### A table of mean nearest-neighbour distance and net spin moment per atom for sheets that contain tellurium

We calculated the mean nearest-neighbour distance and net spin moment per atom of 6 sheets that contain tellurium with PBE+D3(BJ), using the unnamed code. The results are shown in the table below.

```
crystal             form  mean nearest-neighbour distance (Å)  net moment per atom (μB)
LaCeTe6         2 layers                                3.164                     0.059
MnBi2Te4    single layer                                2.967                     0.714
V4Te6SeS    single layer                                2.533                     0.171
LaNdTe6         2 layers                                3.151                     0.374
Cr2SiGeTe6      3 layers                                2.554                     0.600
LaTbTe6     single layer                                3.138                     0.751
```

If we compare the mean nearest-neighbour distance with the net spin moment per atom, no clear pattern appears. Knowing one of them here does not tell us much about the other. Looking only at the mean nearest-neighbour distance, we could hardly tell LaNdTe6 (3.151 Å) from LaTbTe6 (3.138 Å). Their net spin moment per atom, however, is clearly different, with 0.374 μB for LaNdTe6 and 0.751 μB for LaTbTe6.